**Maximum atomic spin moment and volume per atom across crystals of space group I4mm**

So we have 12 crystals of space group I4mm. For each, the table shows the maximum atomic spin moment and volume per atom, calculated with PBE. The code was the unnamed code.

| crystal | max. spin moment of an atom (μB) | volume per atom (Å³) |
|---|---|---|
| ZrTi3VN5 | 0.562 | 10.0 |
| ZrHfCrN3 | 2.386 | 11.2 |
| Mn4FeCo4Ni4Cu3 | 2.827 | 11.6 |
| SrMgVO4 | 0.608 | 12.2 |
| Co3Ni2Pd2 | 1.898 | 12.3 |
| Co3Ni2W2 | 1.795 | 12.5 |
| SrCaVO4 | 0.621 | 12.7 |
| SrVCdO4 | 0.630 | 12.7 |
| SrCaRuO4 | 0.141 | 13.3 |
| MnFePt | 3.055 | 13.5 |
| CeIrSi3 | 0.420 | 17.6 |
| TaVSe5 | 0.808 | 37.7 |

Sort by the volume per atom and look at the maximum atomic spin moment. It jumps around. No clear relation. SrMgVO4 and Co3Ni2Pd2 have nearly equal volumes per atom, 12.2 Å³ and 12.3 Å³. Their maximum atomic spin moments differ clearly, 0.608 μB and 1.898 μB.

Keep in mind that PBE tends to overestimate volumes a little. The densities are then a little too low.